**Calculated density of states near the Fermi level and work function of films with (11-20) faces that contain nitrogen**

The table below gives calculated values of the density of states near the Fermi level and work function for 6 films with (11-20) faces that contain nitrogen. All calculations used r2SCAN as implemented in the unnamed code. All calculations were performed on structures relaxed beforehand with PBE.

```
crystal	crystal structure	film	DOS within 0.2 eV of the Fermi level (states/eV per atom)	work function (eV)
HfTiCN(11-20)	R3m	9.5 Å	0.377	3.218
TaNbCN(11-20)	R3m	9.5 Å	0.436	3.770
Ta3V2N5(11-20)	–	7 Å, V at the surface	0.168	4.005
Ta5Nb2N7(11-20)	–	10 Å, Nb at the surface	0.421	4.062
Ta3Nb2N5(11-20)	–	7 Å, Nb at the surface	0.479	4.076
WN(11-20)	WC type	8.6 Å	0.446	4.529
```

With few exceptions, the work function is larger where the density of states near the Fermi level is higher. One departure from this trend involves HfTiCN(11-20) and Ta3V2N5(11-20): although the density of states near the Fermi level of HfTiCN(11-20) is higher (0.377 states/eV per atom versus 0.168 states/eV per atom), its work function, 3.218 eV, is smaller than that of Ta3V2N5(11-20), 4.005 eV.